# Crystals of three elements: density and mean nearest-neighbour distance

Given: the density and mean nearest-neighbour distance of 8 crystals of three elements, as calculated with PET-MAD-S 1.6 in UPET.

<table>
<tr><th>crystal</th><th>density (g/cm³)</th><th>mean nearest-neighbour distance (Å)</th></tr>
<tr><td>HfAuGe (I4/mmm)</td><td>13.75</td><td>2.6918</td></tr>
<tr><td>Mg2ZnTe3 (I-4m2)</td><td>4.31</td><td>2.7290</td></tr>
<tr><td>MgZnSe2 (Pmc2_1)</td><td>4.19</td><td>2.4867</td></tr>
<tr><td>In4Ag3Sb (Pm)</td><td>7.91</td><td>2.8265</td></tr>
<tr><td>Y3TaO7 (C222_1)</td><td>6.36</td><td>2.0928</td></tr>
<tr><td>ZrHfN2 (P-3m1)</td><td>10.49</td><td>2.2622</td></tr>
<tr><td>GeSn3C2 (Imm2)</td><td>5.82</td><td>2.2016</td></tr>
<tr><td>Hf3Si3N8 (R3)</td><td>7.49</td><td>1.7981</td></tr>
</table>

The highest density belongs to HfAuGe, at 13.75 g/cm³, and the lowest density to MgZnSe2, at 4.19 g/cm³. In this table, density and mean nearest-neighbour distance show no clear relation. For the 3 crystals that contain hafnium, the mean density is 10.58 g/cm³. For the rest it is 5.72 g/cm³.